## Net spin moment per atom, degree of spin polarisation near the Fermi level and bulk modulus of crystals of the CsCl type

Using VASP and PBEsol, the net spin moment per atom, degree of spin polarisation near the Fermi level and bulk modulus were calculated for 6 crystals of the CsCl type. The results are tabulated below.

| crystal | net moment per atom (μB) | degree of spin polarisation (%) | bulk modulus (GPa) |
|---|---|---|---|
| GdMn | 5.1 | 38.6 | 44.2 |
| CaMn | 1.9 | 48.3 | 30.1 |
| HfV | 1.0 | 16.5 | 105.2 |
| TiAg | 0.5 | 2.1 | 125.4 |
| CoPb | 0.5 | 22.9 | 104.2 |
| CePt | 0.4 | 56.2 | 110.1 |

Taken as a whole, the entries with a higher bulk modulus show a smaller net spin moment per atom in most cases. GdMn and CaMn run counter to this tendency. GdMn has the higher bulk modulus of the two, 44.2 GPa against 30.1 GPa, but a larger net spin moment per atom, 5.1 μB against 1.9 μB. The highest bulk modulus in the table belongs to TiAg (125.4 GPa), and the lowest to CaMn (30.1 GPa).